# Calculated formation energy, volume per atom, effective electron mass and density of crystals of space group P-3m1

Listed here are 17 crystals of space group P-3m1 with their formation energy, volume per atom, effective electron mass and density. All values were calculated with r2SCAN in the unnamed plane-wave code.

```
crystal      formation energy (eV/atom)  volume per atom (Å³)  electron mass (mₑ)  density (g/cm³)
La2LuAl3O9                        -3.54                  10.5               0.528            7.142
Zn2NiO3                           -1.40                   9.5               0.254            6.918
Ba3Zr2HfO9                        -3.62                  14.8               0.513            6.872
Ba3ZrSn2O9                        -2.86                  14.3               0.349            6.828
AlGaAg2O4                         -1.80                  11.5               0.597            6.803
LaAl2BiO6                         -2.68                  13.2               0.485            6.265
Zr2GeO6                           -2.78                  10.4               1.349            6.256
LaSc2BiO6                         -3.08                  14.8               0.539            5.970
ScAlAg2O4                         -2.28                  12.4               0.509            5.897
Ba3SrNb2O9                        -3.18                  15.7               0.911            5.859
Ba2CaZr3O9                        -3.53                  14.6               0.519            5.572
ScGaCu2O4                         -2.02                  11.8               0.495            5.376
V2In4O7                           -1.82                  17.4               0.725            4.945
Ba2SrF6                           -4.19                  18.6               0.510            4.725
Cs3SrPb2Cl9                       -2.05                  36.6               0.522            3.689
HfGeO4                            -2.51                  25.0               0.470            3.485
Sr2MgS3                           -2.15                  24.0               0.438            3.407
```

- Among these crystals, the highest density belongs to La2LuAl3O9, at 7.142 g/cm³, and the lowest to Sr2MgS3, at 3.407 g/cm³.
- On the whole, the volume per atom runs against the density, with a higher density usually accompanied by a smaller volume per atom.
- This does not hold for Ba3Zr2HfO9 and ScGaCu2O4. The density of Ba3Zr2HfO9 is higher (6.872 g/cm³ against 5.376 g/cm³), while its volume per atom is larger (14.8 Å³ against 11.8 Å³).
- Heavier atoms explain the result: Ba3Zr2HfO9 averages 61 u per atom and ScGaCu2O4 only 38 u, so Ba3Zr2HfO9 is the denser crystal despite its larger volume per atom.
- Split by whether they contain oxygen, the crystals give mean values of density of 6.013 g/cm³ for the 14 that do and 3.940 g/cm³ for those that do not.